The table below lists the mean nearest-neighbour distances of 13 crystals of three elements, calculated with rev-vdW-DF2 in VASP 6.6.1. No calculation is behind the mean atomic mass. It is fixed by the formula.

| crystal | mean nearest-neighbour distance (Å) | mean atomic mass (u) |
|---|---|---|
| ScB3N4 (P-6m2) | 1.66 | 16.7 |
| Na5In3O4 (Cm) | 2.12 | 43.6 |
| Nb3MoN4 (P-6m2) | 2.19 | 53.8 |
| MgCuSe2 (P4mm) | 2.52 | 61.4 |
| Mg2TeSe (R3m) | 2.64 | 63.8 |
| PdPtS4 (P2_1/c) | 2.19 | 71.6 |
| MnFeBr6 (R3) | 2.50 | 73.8 |
| GeSn3Se8 (C2/m) | 2.67 | 88.4 |
| InBiS2 (P3m1) | 2.69 | 97.0 |
| V4Te7Se (P3m1) | 2.67 | 98.0 |
| ZrTaSe4 (P-3m1) | 2.65 | 98.0 |
| Bi2TeS2 (R-3m) | 2.86 | 121.9 |
| HgPbTe2 (P3m1) | 2.92 | 165.7 |

Where mean atomic mass is higher, mean nearest-neighbour distance is usually larger too. One exception: PdPtS4 has the higher mean atomic mass (71.6 u against 61.4 u for MgCuSe2), yet its mean nearest-neighbour distance (2.19 Å) is smaller than that of MgCuSe2 (2.52 Å).